Calculated values: densities of states near the Fermi level of crystals that contain tantalum

For 13 crystals that contain tantalum I calculated densities of states near the Fermi level with LDA. The runs were done in PySCF, and the results are in the table. All calculations use structures relaxed previously with PBE. Mean atomic mass is fixed by composition and is listed for reference, not as a result.

| crystal | mean atomic mass (u) | DOS within 0.2 eV of the Fermi level (states/eV per atom) |
|---|---|---|
| Ta3AgW4 (Pm) | 173.26 | 0.687 |
| TaPbSe2 (P-6m2) | 136.52 | 0.439 |
| TaV (Cmmm) | 115.95 | 1.684 |
| TaV (R-3m) | 115.95 | 1.750 |
| TaV (P2_1/m) | 115.95 | 1.521 |
| Ta2SiGe (Pmmm) | 115.65 | 0.403 |
| TaN (wurtzite) | 97.48 | 0.188 |
| TaN (rock salt) | 97.48 | 0.389 |
| TaN (NiAs type) | 97.48 | 0.258 |
| TaNbSe8 (P422) | 90.56 | 0.265 |
| HfTa2Si6 (C222) | 78.77 | 0.204 |
| ZrTa2Si6 (C222) | 69.07 | 0.207 |
| TiTa2Si6 (C222) | 64.25 | 0.233 |

The highest density of states near the Fermi level in the table belongs to TaV (R-3m) (1.750 states/eV per atom), the lowest to TaN (wurtzite) (0.188 states/eV per atom). Sorting by mean atomic mass roughly sorts by density of states near the Fermi level as well, with a higher mean atomic mass usually meaning a higher density of states near the Fermi level.

Ta3AgW4 and TaV (R-3m) do not fit the tendency. The mean atomic mass of Ta3AgW4 is higher (173.26 u against 115.95 u), while its density of states near the Fermi level is lower (0.687 states/eV per atom against 1.750 states/eV per atom). TaN (wurtzite) and TiTa2Si6 are another exception: TaN (wurtzite) has the higher mean atomic mass (97.48 u against 64.25 u), yet its density of states near the Fermi level is lower (0.188 states/eV per atom against 0.233 states/eV per atom).